For 15 crystals of space group P6_3/mmc, the table gives the Young's modulus and Grüneisen parameter as calculated with PET-OMAD-S in UPET.

```
crystal  Young's modulus (GPa)  Grüneisen parameter at 300 K
KHgAs                     43.4                         1.500
BaLiBi                    49.2                         0.732
KZnP                      65.5                         1.079
SrAuSb                    77.5                         1.139
InCuO2                    87.5                         0.361
SrAgP                     96.5                         1.786
Ag                       117.9                         2.495
Si                       125.1                         0.526
Cu                       142.8                         2.059
YCuO2                    143.6                         0.379
Ti3Ga                    150.9                         0.152
ScInO3                   164.2                         1.080
AlAgO2                   167.8                         1.323
AlInO3                   234.9                         1.136
Nb2BAs                   279.6                         1.420
```

Ag has the largest Grüneisen parameter in the table (2.495), and Ti3Ga has the smallest Grüneisen parameter (0.152). No clear relation between Grüneisen parameter and Young's modulus appears in these data.